# Record of work function and density of states near the Fermi level for films with (110) faces

The table below lists the work function and density of states near the Fermi level of 13 films with (110) faces, all calculated with PBE in VASP. Geometry: relaxed with PBEsol prior to the calculations recorded here.

| crystal | crystal structure | film | work function (eV) | DOS within 0.2 eV of the Fermi level (states/eV per atom) |
|---|---|---|---|---|
| Au(110) | fcc | 13.0 Å | 4.94 | 0.291 |
| NiIrSi2(110) | Pmm2 | 8.9 Å | 4.93 | 0.321 |
| ZrTiN2(110) | P4/mmm | 11.0 Å | 2.38 | 0.409 |
| WMoSi4(110) | – | 9 Å, Mo at the surface | 4.24 | 0.469 |
| WSi2(110) | – | 9 Å, W at the surface | 4.33 | 0.485 |
| TiN(110) | rock salt | 7.4 Å | 3.04 | 0.509 |
| RuO2(110) | Pa-3 | 6.8 Å | 4.85 | 0.615 |
| ZrRu(110) | CsCl type | 13.7 Å | 4.15 | 0.618 |
| TiAlRu2(110) | P4/mmm | 10.7 Å | 4.61 | 0.672 |
| Sn(110) | I4_1/amd | 6.2 Å | 4.10 | 0.943 |
| Hf2Au(110) | I4/mmm | 9.1 Å | 3.87 | 1.317 |
| AlRu(110) | CsCl type | 4.2 Å | 4.71 | 1.491 |
| Ni6AuPd(110) | – | 8 Å, Au at the surface | 5.18 | 1.614 |

The work function was largest for Ni6AuPd(110) (5.18 eV) and smallest for ZrTiN2(110) (2.38 eV). The work function and the density of states near the Fermi level did not follow each other in any clear way here. For the 3 crystals that contain titanium, the mean work function came to 3.34 eV. For the remaining crystals it came to 4.53 eV.